Listed: defect formation energy and maximum shift of a host atom of 9 point defects in crystals that contain nitrogen. All values were calculated with SevenNet-0+D3(BJ) in SevenNet 0.13.0.

```
crystal    crystal structure                                                                     defect  defect formation energy (eV)  max. shift of a host atom (Å)
Nb2VN3                Pmn2_1                                 Nb vacancy (site 1 of 2), cell of 23 atoms                         3.287                           0.17
Al3NO3                  R-3m                                           N interstitial, cell of 29 atoms                         4.054                           0.36
Hf3N4                  I-43d                                           N interstitial, cell of 29 atoms                         2.938                           0.50
YSc2In3N6               P3m1                                           N interstitial, cell of 37 atoms                         1.792                           0.57
Y3Sc4N7                 C2/m                                  Y vacancy (site 2 of 2), cell of 41 atoms                         6.832                           0.17
Si3Ge3N8                  Pm                                  N vacancy (site 6 of 8), cell of 27 atoms                         3.191                           0.20
Si2N2O                Cmc2_1                                                N vacancy, cell of 29 atoms                         5.350                           0.20
Hf2BrN2Cl                R3m                                 Hf vacancy (site 2 of 2), cell of 23 atoms                        11.351                           0.23
Zn2NCl                  P3m1  Cl interstitial, +2% biaxial strain in the (0001) plane, cell of 37 atoms                         0.508                           2.29
```

A larger maximum shift of a host atom tends to go with a lower defect formation energy, though not in every case. The Hf vacancy in Hf2BrN2Cl and the Nb vacancy in Nb2VN3 run against this. The Hf vacancy in Hf2BrN2Cl has the larger maximum shift of a host atom (0.23 Å against 0.17 Å), but its defect formation energy, 11.351 eV, is higher than the 3.287 eV of the Nb vacancy in Nb2VN3.

Only neutral defects were considered, and atoms were taken as exchanged with the pure elements.